## Exercise: formation energy, mean nearest-neighbour distance and bulk modulus for a set of crystals that contain nickel

We calculated the formation energy, mean nearest-neighbour distance and bulk modulus for 6 crystals that contain nickel with LDA in CP2K 2026.2. The results are given in the table.

\begin{tabular}{lrrr}
\hline
crystal & formation energy (eV/atom) & mean nearest-neighbour distance (Å) & bulk modulus (GPa) \\
\hline
Ni3Sn2Bi2 (Cm) & -0.014 & 2.5918 & 109.50 \\
NiTe2 (P6\_3/mmc) & -0.024 & 2.5732 & 49.08 \\
Co2NiTe4 (spinel) & -0.140 & 2.4427 & 106.18 \\
Ni3Ge (Cu3Au type) & -0.310 & 2.4649 & 244.52 \\
CoNi4Si10 (I4/m) & -0.438 & 2.2887 & 173.10 \\
Ni3Si (Cu3Au type) & -0.511 & 2.4236 & 264.97 \\
\hline
\end{tabular}

- Reading down the column, we found the largest mean nearest-neighbour distance for Ni3Sn2Bi2 (2.5918 Å) and the smallest mean nearest-neighbour distance for CoNi4Si10 (2.2887 Å).
- When the crystals were compared by mean nearest-neighbour distance and by formation energy, a larger mean nearest-neighbour distance was mostly matched by a higher formation energy.
- One exception was Ni3Ge. Its mean nearest-neighbour distance of 2.4649 Å was larger than the 2.4427 Å of Co2NiTe4, but its formation energy of -0.310 eV/atom was lower than the -0.140 eV/atom of Co2NiTe4.